Density of states near the Fermi level, lattice parameter a and c-axis Drude plasma energy across crystals of space group P4mm that contain germanium

The table lists density of states near the Fermi level, lattice parameter a and c-axis Drude plasma energy for 12 crystals of space group P4mm that contain germanium, calculated with r2SCAN in the unnamed plane-wave code.

| crystal | DOS within 0.2 eV of the Fermi level (states/eV per atom) | a (Å) | c-axis Drude plasma energy (eV) |
|---|---|---|---|
| Ni2Pt2SiGe | 0.12 | 3.593 | 3.2 |
| Ni2Pd2SiGe | 0.15 | 3.568 | 3.4 |
| Ni2Ir2SiGe | 0.84 | 3.548 | 3.8 |
| Ni2Ru2SiGe | 0.50 | 3.525 | 3.0 |
| HfTaV2Ge2 | 0.36 | 3.628 | 2.4 |
| TaV2MoGe2 | 0.69 | 3.569 | 3.1 |
| Ti2W2SiGe | 0.64 | 3.691 | 2.9 |
| IrRuSiGe | 0.42 | 2.897 | 5.5 |
| TiTaV2Ge2 | 0.39 | 3.573 | 2.6 |
| Ti2V2SiGe | 0.54 | 3.548 | 2.9 |
| Ti2Mo2SiGe | 0.62 | 3.660 | 3.0 |
| TiIrRuGe | 0.66 | 3.151 | 2.3 |

Within these crystals, density of states near the Fermi level says little about lattice parameter a.